### Table of volume per atom and density for crystals of space group P-4m2

This entry covers 18 crystals of space group P-4m2. Their volume per atom and density come from AM05 calculations run in VASP. The mean atomic mass needs no calculation, since the formula alone fixes it. These results do not settle whether each crystal can be made in practice, and some of the crystals are purely hypothetical.

\begin{tabular}{lrrr}
\hline
crystal & mean atomic mass (u) & volume per atom (Å³) & density (g/cm³) \\
\hline
ScAlN2 & 25.0 & 12.31 & 3.37 \\
GaInAs2 & 83.6 & 25.53 & 5.44 \\
Ga3CuP2S2 & 49.8 & 19.28 & 4.29 \\
Hg2TeSe & 151.9 & 32.13 & 7.85 \\
Ge3C & 57.5 & 17.11 & 5.58 \\
HfV3O8 & 38.3 & 9.63 & 6.60 \\
YNbO4 & 41.0 & 11.30 & 6.02 \\
NaYCdN2 & 50.5 & 19.86 & 4.22 \\
HfSn3O8 & 55.2 & 11.32 & 8.10 \\
SiGe2Pb & 95.1 & 26.24 & 6.02 \\
RbYCdN2 & 63.0 & 23.18 & 4.51 \\
Ga2BiSb & 117.5 & 30.33 & 6.43 \\
SiGe2Sn & 73.0 & 24.94 & 4.86 \\
Ga2SbAs & 84.0 & 25.70 & 5.43 \\
Zr3HfO8 & 48.3 & 11.05 & 7.27 \\
LuNbO4 & 55.3 & 11.08 & 8.29 \\
NaLi2AgSe2 & 50.4 & 20.87 & 4.01 \\
InAlN2 & 42.5 & 12.77 & 5.52 \\
\hline
\end{tabular}

A higher mean atomic mass tends to come with a larger volume per atom in this table. Zr3HfO8 and ScAlN2 go against this: Zr3HfO8 has a mean atomic mass of 48.3 u and ScAlN2 one of 25.0 u, but the volume per atom is 11.05 Å³ for Zr3HfO8 and 12.31 Å³ for ScAlN2, so that of Zr3HfO8 is smaller. Hg2TeSe has the largest volume per atom in the table, at 32.13 Å³, and HfV3O8 the smallest, at 9.63 Å³.